Below are distance to the site's neighbours and change in volume per atom of 10 point defects in crystals that contain gallium. All values were calculated in UPET with PET-OMat-S.

| crystal | crystal structure | defect | mean distance to neighbours (Å) | change in volume (%) |
|---|---|---|---|---|
| ZnGa2O4 | spinel | N-doped, cell of 28 atoms | 1.9777 | 0.72 |
| Hf3GaC | Cmcm | 8.33% Mn | 2.1079 | -2.20 |
| ScGa2N3 | P6_3mc | 6.25% Cd | 2.2090 | 1.61 |
| Ga3InN4 | Amm2 | 8.33% Pb, −0.5% biaxial strain in the (010) plane | 2.2163 | 1.55 |
| Al2Ga2SbAs3 | Pmm2 | Ge-doped, cell of 32 atoms | 2.4601 | -1.35 |
| Al2Ga3As2P3 | Cm | 11.1% Hg | 2.5969 | 1.40 |
| GaIn2Sb2As | P3m1 | Al-doped, cell of 24 atoms | 2.6091 | -1.85 |
| GaSb | R3m | Zn-doped, −1.5% biaxial strain in the (111) plane, cell of 32 atoms | 2.6314 | -0.16 |
| Al2Ga3InSb6 | P3m1 | Zn-doped, cell of 36 atoms | 2.6690 | -0.33 |
| Al2GaInSb4 | Cm | 25% Te | 2.8704 | 3.96 |

The distance to the site's neighbours ranges from 1.9777 Å for N-doped ZnGa2O4 to 2.8704 Å for Al2GaInSb4 with 25% Te. Distance to the site's neighbours and change in volume per atom show no clear relation in this table. Averaged over the 5 crystals that contain antimony, the distance to the site's neighbours is 2.6480 Å. Over the others it is 2.2216 Å. Al2Ga3As2P3 with 11.1% Hg and Al-doped GaIn2Sb2As have nearly the same distance to the site's neighbours (2.5969 Å and 2.6091 Å) but a clearly different change in volume per atom (1.40 % and -1.85 %).